The values in this table are calculated band gaps for 6 crystals that contain chlorine, obtained with RPBE as implemented in SIESTA 5.4.2. Before these calculations, all structures had been relaxed with LDA. The mean atomic mass is not a calculated result but follows from the formula.

| crystal | structure | band gap (eV) | mean atomic mass (u) |
|---|---|---|---|
| RbCdCl3 | cubic perovskite | 2.2 | 60.8 |
| Rb4CaCd3Cl12 | Im-3m | 3.2 | 57.2 |
| Rb2CaCdCl6 | P4/mmm | 4.3 | 53.6 |
| Li2LuCl5 | I4/m | 4.8 | 45.8 |
| Rb4Ca3CdCl12 | Im-3m | 4.9 | 50.0 |
| RbCaCl3 | cubic perovskite | 5.6 | 46.4 |

RbCaCl3 has the largest band gap, 5.6 eV, while RbCdCl3 has the smallest, 2.2 eV. The band gap and the mean atomic mass tend to move in opposite directions: a larger band gap usually goes with a lower mean atomic mass. Rb4Ca3CdCl12 departs from this pattern relative to Li2LuCl5. Its band gap is larger, 4.9 eV against 4.8 eV, while its mean atomic mass is higher, 50.0 u against 45.8 u.